For 6 crystals of space group F-43m, the maximum atomic spin moments were calculated with r2SCAN using VASP, and the results are collected in the table below. The geometries come from an earlier relaxation with LDA. The mean atomic mass needs no calculation, since it follows from the formula alone.

```
crystal	max. spin moment of an atom (μB)	mean atomic mass (u)
TaMnAlPt	1.0	114.49
InCoCuAu	1.7	108.57
TaMnAlRu	1.1	90.98
InCoCuPd	1.8	85.93
GaIn4CuO8	0.2	51.47
CsKMoF6	1.7	42.44
```

In this table there is no clear relation between the maximum atomic spin moment and the mean atomic mass. At the top of the range for maximum atomic spin moment is InCoCuPd, with 1.8 μB. At the bottom is GaIn4CuO8, with 0.2 μB.